**Crystals of space group P4/mmm that contain oxygen: density of states near the Fermi level, volume per atom and formation energy**

The following table gives calculated values of density of states near the Fermi level, volume per atom and formation energy for 7 crystals of space group P4/mmm that contain oxygen. All calculations used PBEsol and were run in VASP.

| crystal | DOS within 0.2 eV of the Fermi level (states/eV per atom) | volume per atom (Å³) | formation energy (eV/atom) |
|---|---|---|---|
| LaTiSeO2 | 0.37 | 15.922 | -2.39 |
| PbSbNO2 | 0.12 | 13.337 | -0.62 |
| Ba2MnCrO6 | 0.43 | 11.885 | -2.32 |
| FeRuBi2O6 | 0.45 | 11.842 | -0.99 |
| SrCaRu2O6 | 0.57 | 11.785 | -1.84 |
| BaCr2SnO6 | 0.50 | 11.334 | -2.00 |
| KScCo2O6 | 0.47 | 10.084 | -1.54 |

The highest density of states near the Fermi level in the table belongs to SrCaRu2O6, with 0.57 states/eV per atom. The lowest belongs to PbSbNO2, with 0.12 states/eV per atom. As a rule, though not without exception, a crystal with a larger volume per atom has a lower density of states near the Fermi level. Compare SrCaRu2O6 and KScCo2O6: the volume per atom is 11.785 Å³ for SrCaRu2O6 and 10.084 Å³ for KScCo2O6, so SrCaRu2O6 has the larger volume per atom. Its density of states near the Fermi level, however, is higher: 0.57 states/eV per atom against 0.47 states/eV per atom.